Calculated formation energy, net spin moment per atom and degree of spin polarisation near the Fermi level of crystals of space group C2/m

The following table gives the formation energy, net spin moment per atom and degree of spin polarisation near the Fermi level of 14 crystals of space group C2/m, as calculated with PBE in GPAW.

```
crystal     formation energy (eV/atom)  net moment per atom (μB)  degree of spin polarisation (%)
Cr2FeSe2S2                      -0.508                       0.3                             82.5
Co2Cu                            0.129                       1.1                             61.1
Fe3CoNi2                        -0.031                       1.8                             57.6
Fe4NiPd2Pt                      -0.096                       1.6                             53.6
MnFe6                            0.033                       2.0                             48.4
Co2Rh                            0.065                       1.4                             42.9
Fe5Ni2                           0.018                       2.0                             42.8
Mn4AlGaB4                       -0.371                       0.2                             35.8
NbCr3C4                         -0.048                       0.5                             31.1
Fe6Co                           -0.014                       2.3                             28.4
Co3Ru                            0.150                       1.0                             17.3
CrGa8W                           0.089                       0.2                             12.7
Fe4NiPtIr2                      -0.075                       1.4                              4.3
Fe7Ni                            0.006                       2.2                              1.7
```

The degree of spin polarisation near the Fermi level ranged from 1.7 % for Fe7Ni to 82.5 % for Cr2FeSe2S2. No clear relation between the formation energy and the degree of spin polarisation near the Fermi level was evident in this table.